The table below lists the density, density of states near the Fermi level, volume per atom and band gap of 14 crystals that contain barium, all calculated with r2SCAN in the unnamed plane-wave code.

```json
[
  {"crystal": "BaMg4 (I4/mmm)", "density (g/cm³)": 2.42, "DOS within 0.2 eV of the Fermi level (states/eV per atom)": 0.77, "volume per atom (Å³)": 32.179, "band gap (eV)": 0.0},
  {"crystal": "Ba2Sr7 (P-3m1)", "density (g/cm³)": 2.85, "DOS within 0.2 eV of the Fermi level (states/eV per atom)": 1.41, "volume per atom (Å³)": 57.550, "band gap (eV)": 0.0},
  {"crystal": "Ba3Cu (Cmmm)", "density (g/cm³)": 3.64, "DOS within 0.2 eV of the Fermi level (states/eV per atom)": 1.35, "volume per atom (Å³)": 54.269, "band gap (eV)": 0.0},
  {"crystal": "Ba3ZnO (Pm-3m)", "density (g/cm³)": 5.04, "DOS within 0.2 eV of the Fermi level (states/eV per atom)": 0.94, "volume per atom (Å³)": 32.525, "band gap (eV)": 0.0},
  {"crystal": "BaSrNb2O6 (P4/mmm)", "density (g/cm³)": 6.25, "DOS within 0.2 eV of the Fermi level (states/eV per atom)": 0.26, "volume per atom (Å³)": 13.469, "band gap (eV)": 0.0},
  {"crystal": "Ba2TiNbO6 (P4/mmm)", "density (g/cm³)": 6.39, "DOS within 0.2 eV of the Fermi level (states/eV per atom)": 0.21, "volume per atom (Å³)": 13.293, "band gap (eV)": 0.0},
  {"crystal": "Ba2ZrNbO6 (Fm-3m)", "density (g/cm³)": 6.44, "DOS within 0.2 eV of the Fermi level (states/eV per atom)": 0.22, "volume per atom (Å³)": 14.311, "band gap (eV)": 0.0},
  {"crystal": "Ba2VInO6 (P4/mmm)", "density (g/cm³)": 6.53, "DOS within 0.2 eV of the Fermi level (states/eV per atom)": 0.08, "volume per atom (Å³)": 13.636, "band gap (eV)": 0.0},
  {"crystal": "BaRu2P2 (I4/mmm)", "density (g/cm³)": 6.69, "DOS within 0.2 eV of the Fermi level (states/eV per atom)": 0.32, "volume per atom (Å³)": 19.930, "band gap (eV)": 0.0},
  {"crystal": "BaSrRu2O6 (Amm2)", "density (g/cm³)": 6.87, "DOS within 0.2 eV of the Fermi level (states/eV per atom)": 0.61, "volume per atom (Å³)": 12.646, "band gap (eV)": 0.0},
  {"crystal": "BaSrHfNbO6 (F-43m)", "density (g/cm³)": 7.09, "DOS within 0.2 eV of the Fermi level (states/eV per atom)": 0.23, "volume per atom (Å³)": 13.869, "band gap (eV)": 0.0},
  {"crystal": "Ba2TiTaO6 (Fm-3m)", "density (g/cm³)": 7.49, "DOS within 0.2 eV of the Fermi level (states/eV per atom)": 0.23, "volume per atom (Å³)": 13.285, "band gap (eV)": 0.0},
  {"crystal": "Ba2HfRuO6 (P4/mmm)", "density (g/cm³)": 7.84, "DOS within 0.2 eV of the Fermi level (states/eV per atom)": 0.19, "volume per atom (Å³)": 13.768, "band gap (eV)": 0.0},
  {"crystal": "BaAu5 (P6/mmm)", "density (g/cm³)": 13.96, "DOS within 0.2 eV of the Fermi level (states/eV per atom)": 0.47, "volume per atom (Å³)": 22.249, "band gap (eV)": 0.0}
]
```

Of the crystals listed, Ba2Sr7 has the largest volume per atom, 57.550 Å³, and BaSrRu2O6 the smallest, 12.646 Å³. The density of states near the Fermi level and the volume per atom go roughly hand in hand: a higher density of states near the Fermi level usually comes with a larger volume per atom. The trend does not hold for BaSrRu2O6 and Ba2ZrNbO6. With 0.61 states/eV per atom, BaSrRu2O6 has the higher density of states near the Fermi level (against 0.22 states/eV per atom for Ba2ZrNbO6), but its volume per atom is smaller: 12.646 Å³ against 14.311 Å³. Taking the 9 crystals that contain oxygen as one group and the rest as another, the mean volume per atom comes to 15.645 Å³ and 37.235 Å³.